### Table of Young's modulus and elastic constant C13, crystals of four elements

Below are 8 crystals of four elements. For each, Young's modulus and elastic constant C13 were calculated with Stillinger-Weber, using LAMMPS 22 Jul 2025.

| crystal | structure | Young's modulus (GPa) | C13 (GPa) |
|---|---|---|---|
| Zn2Cd3HgS6 | P3m1 | 94.8 | 47.5 |
| Zn4TeSeS2 | I-42m | 91.3 | 63.7 |
| Zn5CdTe3S3 | P3m1 | 85.9 | 58.8 |
| Zn2Cd3TeS4 | I-4m2 | 73.7 | 50.4 |
| Zn3Hg5Se7S | R3m | 60.0 | 39.5 |
| Zn5CdTe5S | P3m1 | 59.5 | 39.6 |
| Cd2Hg2TeSe3 | P3m1 | 58.2 | 32.3 |
| Cd2HgTe2S | P3m1 | 55.9 | 31.6 |

The Young's modulus is highest for Zn2Cd3HgS6 (94.8 GPa) and lowest for Cd2HgTe2S (55.9 GPa). A higher elastic constant C13 mostly goes with a higher Young's modulus. Zn5CdTe3S3 and Zn2Cd3HgS6 break the trend. The elastic constant C13 is higher for Zn5CdTe3S3 (58.8 GPa) than for Zn2Cd3HgS6 (47.5 GPa). The Young's modulus is lower for Zn5CdTe3S3 (85.9 GPa) than for Zn2Cd3HgS6 (94.8 GPa). Some of these crystals exist only on paper. Calculations of this kind cannot tell which ones can be made.